Calculated band gap, electron affinity and ionisation energy for films that contain sulfur

For 9 films that contain sulfur, I give the band gap, electron affinity and ionisation energy below. These are calculated values, obtained with PBE0@PBE as implemented in GPAW. All calculations start from structures relaxed with PBE.

<table>
<tr><th>crystal</th><th>crystal structure</th><th>film</th><th>band gap (eV)</th><th>electron affinity (eV)</th><th>ionisation energy (eV)</th></tr>
<tr><td>La2SO2(11-20)</td><td>P-3m1</td><td>6.1 Å</td><td>4.09</td><td>1.004</td><td>5.09</td></tr>
<tr><td>SrS(110)</td><td>rock salt</td><td>12.9 Å</td><td>3.85</td><td>1.387</td><td>5.24</td></tr>
<tr><td>Ba4In2Te2S5(100)</td><td>P4/mbm</td><td>8.5 Å</td><td>3.66</td><td>2.240</td><td>5.90</td></tr>
<tr><td>Mg3TeSeS(11-20)</td><td>P3m1</td><td>4.3 Å</td><td>4.49</td><td>2.599</td><td>7.09</td></tr>
<tr><td>Al2SeS(100)</td><td>Pmn2_1</td><td>11.2 Å</td><td>2.61</td><td>3.469</td><td>6.08</td></tr>
<tr><td>ZnS(10-10)</td><td>P6_3mc</td><td>11.1 Å</td><td>2.75</td><td>3.543</td><td>6.30</td></tr>
<tr><td>Ge5Te3SeS(010)</td><td>Cm</td><td>8.2 Å</td><td>1.93</td><td>3.547</td><td>5.48</td></tr>
<tr><td>SnS2(110)</td><td>I-42d</td><td>8.7 Å</td><td>3.35</td><td>4.396</td><td>7.75</td></tr>
<tr><td>PtS(101)</td><td>P4_2/mmc</td><td>12.2 Å</td><td>2.12</td><td>4.577</td><td>6.69</td></tr>
</table>

As a rule, the electron affinity is smaller where the band gap is larger, with some exceptions. I note an exception in Mg3TeSeS(11-20) and SrS(110). The band gap is 4.49 eV for Mg3TeSeS(11-20) and 3.85 eV for SrS(110), and the electron affinity is 2.599 eV and 1.387 eV, so the electron affinity of Mg3TeSeS(11-20) is larger. SnS2(110) compared with Al2SeS(100) is a further case. Its band gap is larger (3.35 eV vs. 2.61 eV), and its electron affinity is nevertheless larger (4.396 eV vs. 3.469 eV). For band gap, the range runs from 1.93 eV for Ge5Te3SeS(010) up to 4.49 eV for Mg3TeSeS(11-20).